This section collects surface energy relative to the bulk and H2, electron affinity, ionisation energy and band gap for 6 films that contain silicon. The values are results of PBE calculations carried out with GPAW 26.7.0.

```
crystal         crystal structure              film  surface energy against bulk and H2 (J/m²)  electron affinity (eV)  ionisation energy (eV)  band gap (eV)
SiGe(10-10)                  R-3m   4.6 Å, H-capped                                       0.33                   3.095                   5.085          1.990
SiGe3(11-20)                 P3m1  10.0 Å, H-capped                                       0.30                   3.443                   4.569          1.126
SiGe4Sn(11-20)               P3m1   8.3 Å, H-capped                                       0.26                   3.624                   4.535          0.911
Si4GeSn(010)                 Imm2   4.0 Å, H-capped                                       0.19                   3.277                   4.811          1.534
Si3Ge(100)                   P2/m   6.4 Å, H-capped                                       0.18                   3.515                   4.852          1.337
SiC(11-20)               wurtzite   6.2 Å, H-capped                                      -0.04                   1.861                   5.283          3.422
```

Of all entries, SiGe4Sn(11-20) shows the smallest band gap, 0.911 eV, and SiC(11-20) the largest, 3.422 eV. When the crystals are compared pairwise, the one with the higher ionisation energy mostly has the larger band gap too. Against this trend, Si3Ge(100) has a higher ionisation energy than Si4GeSn(010) (4.852 eV versus 4.811 eV), and still the band gap of Si3Ge(100) is smaller: 1.337 eV against 1.534 eV.